### Calculated maximum atomic spin moment, density of states near the Fermi level and defect formation energy of point defects in crystals that contain titanium

In this example we consider 6 point defects in crystals that contain titanium. For each of them the maximum atomic spin moment, density of states near the Fermi level and defect formation energy were calculated at the PBEsol level using the unnamed plane-wave code, and the results are collected in the following table.

| crystal | crystal structure | defect | max. spin moment of an atom (μB) | DOS within 0.4 eV of the Fermi level (states/eV per atom) | defect formation energy (eV) |
|---|---|---|---|---|---|
| TiAlO3 | R3c | Ti-on-Al antisite, cell of 40 atoms | 0.61 | 0.418 | -0.799 |
| TiMnRh2 | Heusler | Rh vacancy, cell of 31 atoms | 3.65 | 0.523 | 2.120 |
| TiCoF6 | Fm-3m | F vacancy, cell of 31 atoms | 2.50 | 0.447 | 4.128 |
| TiTa2NbCo8 | P3m1 | Nb-on-Ta antisite (next to 12 Co, 1 Nb and 3 Ti), cell of 36 atoms | 0.62 | 1.404 | 0.181 |
| Ti2Al3Co | Pmm2 | Al vacancy (site 2 of 6), cell of 47 atoms | 0.90 | 0.800 | 2.192 |
| TiVO4 | P-42_1m | H interstitial, cell of 25 atoms | 0.90 | 0.377 | -0.284 |

The table suggests a connection between maximum atomic spin moment and defect formation energy. Crystals with a larger maximum atomic spin moment usually show a higher defect formation energy as well. Not every crystal fits this picture. For the Rh vacancy in TiMnRh2 the maximum atomic spin moment is 3.65 μB, which is larger than the 2.50 μB of the F vacancy in TiCoF6, but for the F vacancy in TiCoF6 the defect formation energy is 4.128 eV, and that of the Rh vacancy in TiMnRh2, 2.120 eV, is lower. The defect formation energy ranges from -0.799 eV for the Ti-on-Al antisite in TiAlO3 to 4.128 eV for the F vacancy in TiCoF6. Averaged over the 3 crystals that contain cobalt, the defect formation energy comes to 2.167 eV, compared with 0.346 eV for the others. The defect energies below are for neutral defects, with atoms exchanged with the pure elements.